### Computed band gaps across crystals of three elements

Table of band gaps, calculated with DD-RSH-CAM in VASP 6.6.1, covering 10 crystals of three elements. These calculations use geometries relaxed earlier with r2SCAN. The mean atomic mass is not a calculated result but follows from the formula.

| crystal | structure | mean atomic mass (u) | band gap (eV) |
|---|---|---|---|
| ZnGeO3 | R-3 | 37.2 | 6.048 |
| GaAl3N4 | P-43m | 25.8 | 5.405 |
| GaAl3N4 | R-3m | 25.8 | 5.313 |
| Ca2SeS | P-4m2 | 47.8 | 4.925 |
| Zn3CdS4 | P-43m | 54.6 | 3.568 |
| Sr2TeSe | R-3m | 95.5 | 2.934 |
| Al4AsP3 | R3m | 34.5 | 2.345 |
| ZrIrSb | half-Heusler | 135.1 | 1.888 |
| HfIrSb | half-Heusler | 164.2 | 1.612 |
| TiIrSb | half-Heusler | 120.6 | 1.569 |

Range of band gap: from 1.569 eV for TiIrSb up to 6.048 eV for ZnGeO3. There is a general tendency here for a higher mean atomic mass to go with a smaller band gap. Compare ZnGeO3 with GaAl3N4 (R-3m): ZnGeO3 has the higher mean atomic mass (37.2 u against 25.8 u) but the larger band gap (6.048 eV against 5.313 eV).